Here are 11 point defects in crystals that contain oxygen with their defect formation energy and gap between filled and empty levels. Every value comes from a PBEsol calculation in GPAW 26.7.0.

```
crystal    crystal structure                                                                                        defect  defect formation energy (eV)  gap between filled and empty levels (eV)
BaSrTi2O6                R3m                                                    Ti vacancy (site 1 of 2), cell of 29 atoms                          15.1                                     0.000
BaTiO3                  Amm2                                                                  Ti vacancy, cell of 29 atoms                          14.6                                     0.000
TiSnO4                Pmn2_1                                                                  Sn vacancy, cell of 23 atoms                          11.7                                     0.000
Mg2P2O7                 C2/m                                                                  Mg vacancy, cell of 32 atoms                           9.3                                     0.000
MgCdSn2O6                 R3                                                                  Mg vacancy, cell of 39 atoms                           9.2                                     0.000
ZnSiO3                   R32                                                     O vacancy (2-fold site), cell of 39 atoms                           6.0                                     2.187
Na2SeO3                 P321                                                    Na vacancy (site 2 of 3), cell of 35 atoms                           4.1                                     0.017
SnSiO4                  Cmmm  O vacancy (next to 1 Si and 2 Sn), +1.5% biaxial strain in the (001) plane, cell of 23 atoms                           3.7                                     2.168
Al2O3                   R-3c                                                              O interstitial, cell of 41 atoms                           3.6                                     4.743
SiO2                      P1                                                     O vacancy (site 6 of 8), cell of 23 atoms                           1.0                                     5.227
AlInCu2O4              P-3m1                                                           Al-on-In antisite, cell of 32 atoms                          -4.1                                     0.887
```

Averaged over the 3 crystals that contain silicon, the gap between filled and empty levels is 3.194 eV, against 0.706 eV for the rest. Crystals with a higher defect formation energy tend to have a smaller gap between filled and empty levels, though not in every case. Compare the O vacancy in ZnSiO3 and the Al-on-In antisite in AlInCu2O4. The defect formation energy of the O vacancy in ZnSiO3 is higher (6.0 eV against -4.1 eV), but its gap between filled and empty levels is larger (2.187 eV against 0.887 eV).